### Calculated defect formation energy, maximum shift of a host atom, outward shift of the neighbours and maximum gap near the Fermi level for point defects in crystals that contain antimony

Here we collect 10 point defects in crystals that contain antimony and list their defect formation energy, maximum shift of a host atom, outward shift of the neighbours and maximum gap near the Fermi level. All values were calculated with PBEsol, using VASP.

| crystal | crystal structure | defect | defect formation energy (eV) | max. shift of a host atom (Å) | mean outward shift of neighbours (Å) | max. gap near the Fermi level (eV) |
|---|---|---|---|---|---|---|
| LuScNi2Sb2 | R3m | Lu vacancy, cell of 23 atoms | 3.900 | 0.07 | -0.02 | 0.3 |
| Bi3SbTe4SeS | – | Sb-on-Bi antisite (next to 1 Se and 5 Te), sheet, cell of 20 atoms | 0.221 | 0.08 | -0.05 | 0.8 |
| GeBiSbTe4 | – | Bi-on-Te antisite (next to 3 Bi), sheet, cell of 28 atoms | 0.736 | 0.11 | -0.10 | 0.5 |
| CaLiSb | P4/nmm | Li vacancy, +1% biaxial strain in the (001) plane, cell of 23 atoms | 1.571 | 0.16 | -0.01 | 0.7 |
| SrSb2O6 | P-31m | O vacancy, cell of 26 atoms | 3.769 | 0.17 | -0.06 | 1.6 |
| NaSbTeSe | R3m | Se-on-Sb antisite, cell of 28 atoms | 1.700 | 0.19 | 0.07 | 0.3 |
| Rb2Ca2SbAs | P4mm | As-on-Sb antisite, +1.5% biaxial strain in the (001) plane, cell of 24 atoms | -0.124 | 0.24 | -0.07 | 1.3 |
| Ta2NbSbO10 | Cm | O vacancy (site 1 of 8), cell of 27 atoms | 2.057 | 0.44 | -0.01 | 2.3 |
| Al2SbP | R3m | Al vacancy (next to 3 P and 1 Sb), cell of 27 atoms | 2.966 | 0.60 | -0.14 | 0.5 |
| BiSbTe2Se | – | Se-on-Sb antisite (next to 1 Se and 5 Te), sheet, cell of 20 atoms | 1.119 | 0.77 | 0.06 | 0.3 |

The maximum shift of a host atom and the outward shift of the neighbours of these crystals do not follow each other in any clear way. The largest maximum shift of a host atom in the table belongs to the Se-on-Sb antisite in BiSbTe2Se, at 0.77 Å, and the smallest to the Lu vacancy in LuScNi2Sb2, at 0.07 Å. We consider only neutral defects, with energies given for exchange of atoms with the pure elements.